A table of computed band gap and lattice parameter a for crystals of space group P-3m1 that contain sulfur

This table gives computed band gap and lattice parameter a for 12 crystals of space group P-3m1 that contain sulfur. The calculations used rev-vdW-DF2 as implemented in Quantum ESPRESSO.

```
crystal      band gap (eV)  a (Å)
Al2Ge2S5             0.000  3.625
In4GeTe6S            0.000  4.226
Mo4SeS               0.000  3.080
ZrTiS4               0.214  3.535
GeAs4Te6S            0.349  4.044
HfPtS4               0.619  3.594
W2SeS3               0.790  3.203
Mg2In2Te2S3          0.969  4.071
Mg2Ga2Te2S3          1.067  3.961
Al2SeS               1.260  3.670
Mg2Sc2Te2S3          1.525  4.009
Mg2Al2Te2S3          2.026  3.954
```

In4GeTe6S has the largest lattice parameter a in the table, at 4.226 Å. Mo4SeS has the smallest, at 3.080 Å. Knowing the lattice parameter a of a crystal here does not indicate its band gap in any clear way.

Calculations of this kind do not establish that each crystal can be made. Some of these crystals exist only on paper.